## Results for crystals that contain germanium: minimum direct gaps

For 7 crystals that contain germanium, the minimum direct gaps were calculated with PW91 using Quantum ESPRESSO 7.5. The results are collected in the following table. The atomic positions and cell parameters were fixed at the result of a preceding relaxation with PBE. The mean atomic mass is obtained from the composition and does not depend on the calculations.

| crystal | structure | mean atomic mass (u) | minimum direct gap (eV) |
|---|---|---|---|
| SiGe | Pmma | 50 | 0.47 |
| ZrHfGe2O8 | I-4 | 45 | 4.06 |
| GeC | R-3m | 42 | 1.55 |
| BaGeF6 | R-3m | 40 | 5.56 |
| Si5Ge | P2/m | 36 | 0.68 |
| GeO2 | Pbcn | 35 | 1.50 |
| GeO2 | rutile | 35 | 1.22 |

Sorting the crystals by mean atomic mass does not bring out any consistent trend in the minimum direct gap.